Calculated minimum direct gap and mean nearest-neighbour distance of crystals that contain zirconium

Table below has 18 crystals that contain zirconium. Columns: minimum direct gap and mean nearest-neighbour distance. All values calculated with r2SCAN+D3(BJ) in the unnamed plane-wave code.

| crystal | structure | minimum direct gap (eV) | mean nearest-neighbour distance (Å) |
|---|---|---|---|
| ZrSiO4 | I4_1/amd | 5.51 | 1.706 |
| NaZr2HO5 | Cm | 3.75 | 1.812 |
| ScZrTaO6 | P4_2nm | 3.95 | 2.011 |
| Zr3HfO8 | P-4m2 | 4.71 | 2.069 |
| ZrO2 | P4_2/nmc | 4.72 | 2.073 |
| Sc2Zr2O7 | Fd-3m | 2.32 | 2.100 |
| ZrHf2GeO8 | R3m | 2.83 | 2.105 |
| Zr2TiSnN4Cl4 | Fmm2 | 1.74 | 2.199 |
| ZrTiP2Cl2 | Pm | 1.80 | 2.479 |
| ZrHf3S8 | P-3m1 | 1.42 | 2.542 |
| Zr3TiSe8 | Pmm2 | 0.86 | 2.562 |
| ZrSnS4 | P-3m1 | 1.95 | 2.566 |
| ZrHfSe2S2 | P3m1 | 1.55 | 2.594 |
| ZrHf2Se4S2 | Cm | 1.60 | 2.598 |
| Zr2Se3S | P-3m1 | 1.01 | 2.666 |
| ZrSe2 | P2_1/c | 1.01 | 2.670 |
| ZrSe2 | R-3m | 1.36 | 2.689 |
| ZrSnSe4 | P-3m1 | 1.29 | 2.700 |

For minimum direct gap, ZrSiO4 is at the top with 5.51 eV and Zr3TiSe8 at the bottom with 0.86 eV. Where the minimum direct gap is larger, the mean nearest-neighbour distance is mostly smaller. ZrSe2 (R-3m) and Zr3TiSe8 go against this. Minimum direct gap: 1.36 eV for ZrSe2 (R-3m), 0.86 eV for Zr3TiSe8. Mean nearest-neighbour distance: 2.689 Å for ZrSe2 (R-3m), 2.562 Å for Zr3TiSe8. So ZrSe2 (R-3m) has the larger minimum direct gap but the larger mean nearest-neighbour distance. Mean minimum direct gap for the 7 crystals that contain oxygen: 3.97 eV. For the rest: 1.42 eV.